### Calculated maximum atomic spin moment and Fermi velocity of crystals that contain manganese

Here we have calculated the maximum atomic spin moment and Fermi velocity for 7 crystals that contain manganese, using optB88-vdW as the method and VASP as the program, and collected the results in a table. Before these calculations, the crystal structures had already been relaxed with a different method, PBEsol.

| crystal | structure | max. spin moment of an atom (μB) | mean Fermi velocity (×10⁵ m/s) |
|---|---|---|---|
| MnNi2Ge | Heusler | 3.26 | 3.92 |
| MnAl2Co | P4/mmm | 1.51 | 3.19 |
| TaMnB2 | Amm2 | 1.66 | 3.03 |
| VMnB2 | Amm2 | 1.33 | 2.65 |
| MnB | Cmcm | 1.68 | 2.57 |
| V2MnFe | P4/mmm | 0.62 | 2.54 |
| MnFe3 | P4/mmm | 2.22 | 2.47 |

It is worth checking whether the Fermi velocity and the maximum atomic spin moment are related, but in this table there is no clear connection between them. If we sort the table by Fermi velocity, MnNi2Ge comes out on top with 3.92 ×10⁵ m/s, and MnFe3 sits at the bottom with 2.47 ×10⁵ m/s.